On the band gaps of crystals of space group C2

Collected below are the band gaps of 9 crystals of space group C2, obtained from PBE0 calculations carried out with the unnamed plane-wave code. For the structures themselves, a prior relaxation with r2SCAN was used. Only the mean atomic mass is independent of the calculations. It is obtained from the formula of each crystal.

\begin{tabular}{lrr}
\hline
crystal & band gap (eV) & mean atomic mass (u) \\
\hline
Li4TiCO6 & 6.87 & 15.3 \\
Li4VCO6 & 4.09 & 15.6 \\
Li4GeCO6 & 7.07 & 17.4 \\
Li4ZrCO6 & 6.99 & 18.9 \\
Li4HfCO6 & 7.02 & 26.2 \\
Li2In2SeS3 & 3.70 & 52.3 \\
In2Cu2SeS3 & 1.75 & 66.5 \\
In2Ag2SeS3 & 1.98 & 77.6 \\
In2Au2SeS3 & 2.92 & 99.8 \\
\hline
\end{tabular}

The table shows a general tendency for the band gap to decrease with increasing mean atomic mass, even if individual crystals depart from it. The tendency is not without exceptions. Thus Li4HfCO6 has a higher mean atomic mass than Li4VCO6 (26.2 u against 15.6 u), yet its band gap is larger: 7.02 eV compared with 4.09 eV. A further exception is provided by Li4GeCO6 and Li4TiCO6. Although Li4GeCO6 has the higher mean atomic mass (17.4 u against 15.3 u), its band gap is larger than that of Li4TiCO6 (7.07 eV against 6.87 eV). Taken together, the 4 crystals that contain indium reach a mean band gap of 2.59 eV. For the remaining crystals the mean is 6.41 eV. A clear trend appears in Li4TiCO6 6.87 eV, Li4ZrCO6 6.99 eV, Li4HfCO6 7.02 eV: with each step down the group, the band gap increases.

Calculations of this kind do not show whether all of these crystals can be made. Some of them exist only on paper.